**Effective electron mass and formation energy computed for crystals that contain zinc**

Using VASP at the PBE level, we obtain the effective electron mass and formation energy for 10 crystals that contain zinc. The table below summarizes them.

| crystal | structure | electron mass (mₑ) | formation energy (eV/atom) |
|---|---|---|---|
| Mg3Zn4O7 | R3m | 0.239 | -1.9493 |
| MgZnGeO4 | I2_12_12_1 | 0.310 | -1.9325 |
| MgZn5O6 | P-4m2 | 0.172 | -1.6342 |
| Mg4ZnO5 | I4/mmm | 0.338 | -2.4442 |
| Zn2AlGa2InO8 | Cm | 0.218 | -1.8650 |
| HfZnO3 | C2/m | 0.411 | -2.6508 |
| MgZn3Ge4O12 | C2 | 0.306 | -1.6993 |
| SrZnNF | P4/nmm | 0.274 | -1.5217 |
| MgZn3SeS3 | R3m | 0.165 | -0.9201 |
| Zn3Cd5Te8 | Cm | 0.061 | -0.4480 |

- For the effective electron mass, HfZnO3 marks the upper end of the table at 0.411 mₑ, and Zn3Cd5Te8 marks the lower end at 0.061 mₑ.
- A higher formation energy tends to go with a smaller effective electron mass in this table.
- MgZn3Ge4O12 and Mg3Zn4O7 depart from the trend. With a formation energy of -1.6993 eV/atom, MgZn3Ge4O12 exceeds Mg3Zn4O7 (-1.9493 eV/atom), yet the effective electron mass of MgZn3Ge4O12, 0.306 mₑ, is larger than that of Mg3Zn4O7, 0.239 mₑ.
- Likewise, SrZnNF reaches a higher formation energy than Zn2AlGa2InO8 (-1.5217 eV/atom versus -1.8650 eV/atom) and still has a larger effective electron mass, with 0.274 mₑ against 0.218 mₑ.
- If we separate the 7 crystals that contain oxygen from the rest, their mean effective electron mass is 0.285 mₑ, against 0.167 mₑ for the remainder.